**Table of density of states near the Fermi level and work function for films with (111) faces that contain zinc**

The table lists the density of states near the Fermi level and work function of 6 films with (111) faces that contain zinc. All values were calculated with PBE in CP2K 2026.2. The structures used here come from an earlier relaxation with PBEsol.

| crystal | film | DOS within 0.2 eV of the Fermi level (states/eV per atom) | work function (eV) |
|---|---|---|---|
| Nb9Zn2Sn(111) | 7 Å, Zn at the surface | 1.384 | 4.7 |
| Li4Zn3Ga(111) | 14 Å, Ga at the surface | 0.303 | 4.4 |
| Li4Zn3Al(111) | 14 Å, Al at the surface | 0.333 | 4.4 |
| LiZn(111) | 14 Å, Zn at the surface | 0.392 | 4.1 |
| Li4Zn3Cd(111) | 14 Å, Cd at the surface | 0.412 | 3.8 |
| Nb5Zn6Cd9(111) | 12 Å, Zn at the surface | 0.821 | 3.8 |

In this table, the work function and the density of states near the Fermi level do not seem to be related.